We calculated the band gaps of 14 crystals that contain iodine with PBE0 in PySCF 2.15.1. The results are collected in the table below. All structures had first been relaxed with r2SCAN. The properties were then calculated with another method. The mean atomic mass in the table is not a result of the calculations. It follows directly from the chemical formula.

| crystal | structure | band gap (eV) | mean atomic mass (u) |
|---|---|---|---|
| K3I2Cl | P-3m1 | 5.5 | 67.8 |
| CuI | zinc blende | 2.7 | 95.2 |
| CuI | wurtzite | 2.9 | 95.2 |
| KGeI3 | cubic perovskite | 1.3 | 98.5 |
| K2PtI3Br | Amm2 | 2.9 | 104.8 |
| KSnI3 | cubic perovskite | 1.2 | 107.7 |
| CsScI4 | Cmmm | 3.3 | 114.2 |
| CsSnI2Br | P4/mmm | 1.3 | 117.1 |
| AgI | rock salt | 2.0 | 117.4 |
| InI | rock salt | 2.4 | 120.9 |
| InI | Cmcm | 2.4 | 120.9 |
| InI | P6_3/mmc | 3.4 | 120.9 |
| InI | zinc blende | 3.3 | 120.9 |
| CsSbI4 | Cmmm | 2.7 | 127.0 |

Among these crystals, the band gap ranges from 1.2 eV for KSnI3 to 5.5 eV for K3I2Cl. Knowing the band gap of a crystal in this table does not tell us much about its mean atomic mass.